# Table of densities of states near the Fermi level for crystals of space group I4/mmm

For 11 crystals of space group I4/mmm, the table gives the densities of states near the Fermi level as calculated with PBE in FLEUR MaX-R8.1. The crystal structures had been relaxed beforehand with PBEsol. Only the mean atomic mass is taken directly from the formula.

| crystal | DOS within 0.2 eV of the Fermi level (states/eV per atom) | mean atomic mass (u) |
|---|---|---|
| Al7Ni | 0.3 | 30.95 |
| YSc4N5 | 0.0 | 33.88 |
| CoNi2Si6 | 0.2 | 38.31 |
| CaNi2Si2 | 0.6 | 42.73 |
| LaCo2Si2 | 0.7 | 62.59 |
| CoNi2Ge6 | 0.3 | 68.01 |
| YRu2Si2 | 0.5 | 69.44 |
| LaCo2Ge2 | 0.8 | 80.41 |
| Nb4Ag | 1.1 | 95.90 |
| CoNi2Sn6 | 0.4 | 98.73 |
| HoOs2Sn2 | 4.2 | 156.56 |

The density of states near the Fermi level and the mean atomic mass tend to increase together across the table. The tendency does not hold for LaCo2Si2 and CoNi2Sn6: the density of states near the Fermi level of LaCo2Si2 is higher (0.7 states/eV per atom against 0.4 states/eV per atom), but its mean atomic mass, 62.59 u, is lower than that of CoNi2Sn6, 98.73 u. A further exception is CaNi2Si2. Its density of states near the Fermi level of 0.6 states/eV per atom is higher than that of CoNi2Ge6 (0.3 states/eV per atom), yet its mean atomic mass of 42.73 u is lower than the 68.01 u of CoNi2Ge6. At the extremes of density of states near the Fermi level stand HoOs2Sn2 with 4.2 states/eV per atom and YSc4N5 with 0.0 states/eV per atom. The density of states near the Fermi level increases at each step of the series CoNi2Si6 0.2 states/eV per atom, CoNi2Ge6 0.3 states/eV per atom, CoNi2Sn6 0.4 states/eV per atom, where a single element moves down its group.